Table of minimum direct gaps for crystals that contain gallium

For 9 crystals that contain gallium, the minimum direct gaps were calculated with r2SCAN in VASP and are given in the table. All calculations use structures relaxed earlier with PBEsol. Mean atomic mass comes from the formula alone, not from the calculations.

```
crystal,mean atomic mass (u),minimum direct gap (eV)
Sc3GaN4 (P-6m2),33,1.79
AlGa5N6 (R3),38,2.74
Al5GaAg6O12 (P-31m),43,1.97
Ga3InCu4O8 (P-3m1),44,1.62
SrGaSiH (P3m1),47,1.43
Sr3GaN3 (P6_3/m),54,1.02
GaIn3N4 (P-4m2),59,0.22
Al2Ga3Sb5 (R3m),87,0.66
Ga2Tl2Te3Se (Fmm2),126,0.61
```

Where the mean atomic mass is higher, the minimum direct gap is mostly smaller. AlGa5N6 and Sc3GaN4 do not fit. The mean atomic mass is higher for AlGa5N6 (38 u against 33 u), while the minimum direct gap of AlGa5N6 is larger (2.74 eV against 1.79 eV). The largest minimum direct gap in the table belongs to AlGa5N6 (2.74 eV), the smallest to GaIn3N4 (0.22 eV). The 3 crystals that contain aluminium have a mean minimum direct gap of 1.79 eV, the others one of 1.11 eV.